### Crystals that contain germanium: formation energy, mean nearest-neighbour distance and elastic constant C44

The formation energy, mean nearest-neighbour distance and elastic constant C44 of 15 crystals that contain germanium were calculated with r2SCAN, using GPAW, and are collected in the table.

| crystal | structure | formation energy (eV/atom) | mean nearest-neighbour distance (Å) | C44 (GPa) |
|---|---|---|---|---|
| Ge7C | P-43m | 0.3060 | 2.234 | 72 |
| Si3Ge5 | P-43m | 0.0179 | 2.415 | 73 |
| SiGe3 | P-4m2 | 0.0129 | 2.423 | 71 |
| NbGe2 | P6_222 | -0.3466 | 2.666 | 114 |
| SrAlGeH | P3m1 | -0.6064 | 2.120 | 42 |
| CdGeAs2 | I-42d | -0.1574 | 2.495 | 42 |
| GeSn | zinc blende | 0.0269 | 2.650 | 46 |
| GeC | zinc blende | 0.3174 | 1.980 | 204 |
| BaGaGeH | P3m1 | -0.5920 | 2.163 | 40 |
| Li2CdGe | Heusler | -0.2408 | 2.770 | 47 |
| Ga2GeS | I-42d | -0.3905 | 2.423 | 48 |
| Si5Ge | P3m1 | 0.0089 | 2.364 | 60 |
| SiGe | zinc blende | 0.0233 | 2.406 | 76 |
| GeC | wurtzite | 0.3218 | 1.977 | 136 |
| Ca2Ge | antifluorite | -0.7088 | 3.110 | 22 |

The elastic constant C44 ranges from 22 GPa for Ca2Ge to 204 GPa for GeC (zinc blende). On the whole, the elastic constant C44 is higher where the formation energy is higher. Compare GeSn with NbGe2: the formation energy is 0.0269 eV/atom and -0.3466 eV/atom respectively, so GeSn has the higher formation energy, yet its elastic constant C44 is lower (46 GPa against 114 GPa). The mean elastic constant C44 is 137 GPa over the 3 crystals that contain carbon and 57 GPa over the remainder.